For 9 crystals of space group C2/m that contain carbon, the table gives the mean nearest-neighbour distance, density and formation energy. These are calculated values, obtained with PBEsol in CP2K. Note that the mean atomic mass comes from the formula alone, not from the calculations.

| crystal | mean nearest-neighbour distance (Å) | mean atomic mass (u) | density (g/cm³) | formation energy (eV/atom) |
|---|---|---|---|---|
| Ti6C5 | 2.07 | 31.6 | 4.83 | -0.9461 |
| Zr6C5 | 2.26 | 55.2 | 6.58 | -0.9308 |
| Mo6C5 | 2.13 | 57.8 | 8.88 | -0.0169 |
| Hf6C5 | 2.22 | 102.8 | 12.91 | -1.0644 |
| Ta6C5 | 2.14 | 104.2 | 14.71 | -0.7853 |
| W6C5 | 2.14 | 105.7 | 16.32 | 0.0082 |
| Hf8C3N3 | 2.22 | 107.6 | 13.29 | -1.3628 |
| Hf6Al2CN | 2.37 | 115.1 | 11.41 | -0.8889 |
| Ta6CN2 | 2.15 | 125.1 | 15.63 | -0.9412 |

On the whole, a higher density goes with a higher mean atomic mass, but not in every case. The trend does not hold for Ta6C5 and Hf6Al2CN. With 14.71 g/cm³ against 11.41 g/cm³, Ta6C5 has the higher density, and still its mean atomic mass, at 104.2 u, is lower than that of Hf6Al2CN, at 115.1 u. Why is Hf6Al2CN less dense than Ta6C5 when its atoms are heavier? They take up more room, 16.75 Å³ per atom against 11.76 Å³, and that explains it.